## Point defects in crystals that contain phosphorus: computed change in volume per atom and distance to the site's neighbours

We look at 18 point defects in crystals that contain phosphorus in this table. The change in volume per atom and distance to the site's neighbours were calculated with PET-OMat-S, using UPET 0.3.1.

| crystal | crystal structure | defect | change in volume (%) | mean distance to neighbours (Å) |
|---|---|---|---|---|
| Al2Ga2As3P | P-4m2 | Se-doped, cell of 32 atoms | 1.16 | 2.57 |
| In2AsP | Cm | Pb-doped, cell of 24 atoms | 1.55 | 2.73 |
| Ta4As3P | C2 | 25% Ge | 0.77 | 2.65 |
| AlTlAsP | P3m1 | Cd-doped, cell of 36 atoms | −0.85 | 2.59 |
| In4Sb3P | P-43m | 25% Zn | −6.21 | 2.62 |
| CdP2 | Pna2_1 | Zn-doped, cell of 24 atoms | −2.03 | 2.47 |
| Al2Ga4P3N3 | P3m1 | 16.7% C | 0.65 | 2.06 |
| InP | wurtzite | 12.5% Sb | 4.38 | 2.77 |
| Ga2BP3 | Cc | Se-doped, cell of 36 atoms | 1.00 | 2.16 |
| AlGaAsP | P3m1 | Si-doped, cell of 36 atoms | 0.19 | 2.40 |
| Nb2AsP | Pc | Ti-doped, cell of 32 atoms | −0.22 | 2.58 |
| AlPO4 | I-4 | Si-doped, −1% biaxial strain in the (001) plane, cell of 48 atoms | −0.30 | 1.63 |
| CaFeP2O7 | P-1 | Ge-doped, cell of 44 atoms | 1.67 | 1.77 |
| Al2In5AsP6 | Imm2 | 20% Sn | 1.35 | 2.59 |
| TiCrP | P-62m | 16.7% As | 2.07 | 2.38 |
| Ti2PBr | P-6m2 | 25% Se, +2% biaxial strain in the (0001) plane | −2.79 | 2.70 |
| TaNbP2 | Imm2 | 8.33% Si | 0.49 | 2.57 |
| Cu4SnP10 | R3m | 10% Ge | 2.03 | 2.35 |

The change in volume per atom spans a range from −6.21 % for In4Sb3P with 25% Zn to 4.38 % for InP with 12.5% Sb. The distance to the site's neighbours and the change in volume per atom do not follow each other in any clear way in this set.